**Mean nearest-neighbour distance and density of crystals of three elements, calculated values**

Using CP2K at the LDA level, I obtained the mean nearest-neighbour distance and density of 12 crystals of three elements, as listed below. I did not calculate the mean atomic mass. It is fixed by the chemical formula alone.

| crystal | structure | mean atomic mass (u) | mean nearest-neighbour distance (Å) | density (g/cm³) |
|---|---|---|---|---|
| TiGe3O8 | P3m1 | 32.8 | 1.7057 | 2.612 |
| Sc3AlN4 | Cmmm | 27.2 | 2.1479 | 4.418 |
| Ti2CS2 | I4/mmm | 34.4 | 2.2035 | 3.534 |
| Zr6CN3 | R3 | 60.1 | 2.2374 | 7.117 |
| AlInP2 | I-42d | 50.9 | 2.3944 | 3.805 |
| GaAl3As4 | R3m | 56.3 | 2.4362 | 4.192 |
| RbLaO2 | R-3m | 64.1 | 2.5615 | 5.635 |
| As2Te2S | C2/m | 87.4 | 2.6160 | 5.899 |
| AlIn3Sb4 | P-43m | 107.3 | 2.7117 | 5.519 |
| Zr2I3Br3 | Pm | 100.4 | 2.7382 | 5.191 |
| YMgGe | Cmcm | 61.9 | 2.8245 | 4.824 |
| Ge3SnTe4 | R3m | 105.9 | 2.8401 | 6.423 |

Crystals with a larger mean nearest-neighbour distance mostly have a higher mean atomic mass as well. The tendency does not hold for YMgGe and As2Te2S: although the mean nearest-neighbour distance of YMgGe (2.8245 Å) is larger than that of As2Te2S (2.6160 Å), the mean atomic mass of YMgGe (61.9 u) is lower than that of As2Te2S (87.4 u).